Below are the mean nearest-neighbour distance and minimum direct gap of 10 crystals of space group I4_1/amd. We calculated them with SCAN+rVV10, using VASP.

```
crystal  mean nearest-neighbour distance (Å)  minimum direct gap (eV)
CaHfN2                                  2.20                    0.428
MgHfN2                                  2.18                    1.129
HfZnN2                                  2.17                    2.132
ScVO4                                   1.77                    2.990
LiInO2                                  2.16                    3.213
YVO4                                    1.81                    3.300
LaVO4                                   1.84                    3.428
LiScO2                                  2.10                    4.494
HfSiO4                                  1.70                    6.409
LiAlO2                                  1.89                    7.488
```

The largest mean nearest-neighbour distance belongs to CaHfN2, with 2.20 Å. The smallest mean nearest-neighbour distance belongs to HfSiO4, with 1.70 Å. On the whole, a crystal with a larger minimum direct gap has a smaller mean nearest-neighbour distance. This is a tendency, not a law.

Compare LiScO2 and ScVO4. LiScO2 has the larger minimum direct gap, 4.494 eV against 2.990 eV. But its mean nearest-neighbour distance, 2.10 Å, is larger than the 1.77 Å of ScVO4. The series ScVO4 1.77 Å, YVO4 1.81 Å, LaVO4 1.84 Å changes one element at a time, down a single group. The mean nearest-neighbour distance grows steadily along it.